Point defects in crystals that contain lanthanum and their calculated density of states near the Fermi level and distance to the site's neighbours

Calculations with r2SCAN in VASP provide the density of states near the Fermi level and distance to the site's neighbours of the 9 point defects in crystals that contain lanthanum compiled below.

```
crystal   crystal structure                      defect  DOS within 0.4 eV of the Fermi level (states/eV per atom)  mean distance to neighbours (Å)
LaB12                 Fm-3m                     2.08% N                                                      0.093                            1.759
LaAl3Ag                I4mm  Sn-doped, cell of 45 atoms                                                      0.275                            2.793
LaPd2Sb2             P4/nmm                      25% Ge                                                      0.438                            2.567
LaRu2P2              I4/mmm  Sb-doped, cell of 25 atoms                                                      0.464                            2.600
La2In8Co             P4/mmm                    12.5% Pb                                                      0.500                            3.392
LaInAu                P-62m  Ag-doped, cell of 27 atoms                                                      0.523                            3.015
LaMg2Ni                Cmcm                      25% Pd                                                      0.576                            2.894
LaZn              CsCl type  In-doped, cell of 32 atoms                                                      0.928                            3.351
La3Sc                  Imm2                      20% Hf                                                      1.540                            3.540
```

A higher density of states near the Fermi level generally goes with a larger distance to the site's neighbours in this set. Comparing LaMg2Ni with 25% Pd with La2In8Co with 12.5% Pb gives a counterexample. The density of states near the Fermi level of LaMg2Ni with 25% Pd (0.576 states/eV per atom) exceeds that of La2In8Co with 12.5% Pb (0.500 states/eV per atom), while the distance to the site's neighbours of LaMg2Ni with 25% Pd (2.894 Å) is smaller than that of La2In8Co with 12.5% Pb (3.392 Å). La3Sc with 20% Hf has the largest distance to the site's neighbours in the table (3.540 Å), and LaB12 with 2.08% N the smallest distance to the site's neighbours (1.759 Å).